Mean nearest-neighbour distances: results for crystals that contain phosphorus

For 7 crystals that contain phosphorus, we calculated mean nearest-neighbour distances with PET-MAD-S 1.6 in UPET 0.3.1. The results are in the table. Unlike the other columns, the mean atomic mass follows directly from the formula.

```
crystal      structure  mean atomic mass (u)  mean nearest-neighbour distance (Å)
In4Sb3P           Pmm2                106.94                                2.699
AlInAsP           P3m1                 61.92                                2.458
Cu3AsP            Cmme                 59.31                                2.327
Al8Sb3As3P2       P3m1                 54.24                                2.483
NbPF              Cmmm                 47.63                                2.279
Al2Ga4AsP5        Pmm2                 46.89                                2.374
LuYP4C4           P4/m                 43.58                                1.908
```

The mean atomic mass and the mean nearest-neighbour distance mostly go together: a higher mean atomic mass usually means a larger mean nearest-neighbour distance. AlInAsP and Al8Sb3As3P2 break the trend. With 61.92 u, the mean atomic mass of AlInAsP is higher than the 54.24 u of Al8Sb3As3P2. The mean nearest-neighbour distance of AlInAsP is smaller, though: 2.458 Å against 2.483 Å. In4Sb3P has the largest mean nearest-neighbour distance, at 2.699 Å. LuYP4C4 has the smallest mean nearest-neighbour distance, at 1.908 Å.